The table below gives the minimum direct gaps of 9 crystals of space group I-4, which I calculated with r2SCAN+D3(BJ) in GPAW. Structural relaxation was done separately, with PBEsol, before these runs. I did not calculate the mean atomic mass. It follows from the chemical formula.

\begin{tabular}{lrr}
\hline
crystal & minimum direct gap (eV) & mean atomic mass (u) \\
\hline
AlNO4 & 7.3 & 17.50 \\
AlPO4 & 6.4 & 20.33 \\
AlAsO4 & 5.2 & 27.65 \\
AlCdSbS4 & 1.6 & 55.63 \\
AlInCu2S4 & 1.2 & 49.64 \\
AlInCu2Te4 & 1.0 & 97.41 \\
Ga5Sb4P & 0.8 & 86.66 \\
AlInCu2Se4 & 0.7 & 73.10 \\
Ga5Sb4As & 0.6 & 91.06 \\
\hline
\end{tabular}

Of all entries, AlNO4 shows the largest minimum direct gap (7.3 eV) and Ga5Sb4As the smallest (0.6 eV). Crystals with a larger minimum direct gap mostly have a lower mean atomic mass. AlInCu2Te4 goes against this. Its minimum direct gap is larger than that of AlInCu2Se4 (1.0 eV against 0.7 eV), yet its mean atomic mass is higher (97.41 u against 73.10 u).